Calculations with PBE, run in GPAW 26.7.0, provide the mean nearest-neighbour distance and band gap of the 11 crystals of space group P6_3/mmc that contain oxygen below.

```
crystal  mean nearest-neighbour distance (Å)  band gap (eV)
Ag2CO3                                 1.717          0.620
LuYO3                                  2.197          3.167
BaO                                    2.643          2.288
NaCoO2                                 2.055          0.847
MgO                                    2.033          3.295
HgBiO2                                 2.319          0.000
GeO2                                   1.746          2.199
AlAuO2                                 1.997          0.573
GaCuO2                                 1.917          0.678
LaLuO3                                 2.242          3.201
InBiO2                                 2.320          0.000
```

Knowing the band gap of a crystal here says little about its mean nearest-neighbour distance. The mean nearest-neighbour distance ranges from 1.717 Å for Ag2CO3 to 2.643 Å for BaO. Calculations with PBE tend to underestimate band gaps compared with measurement.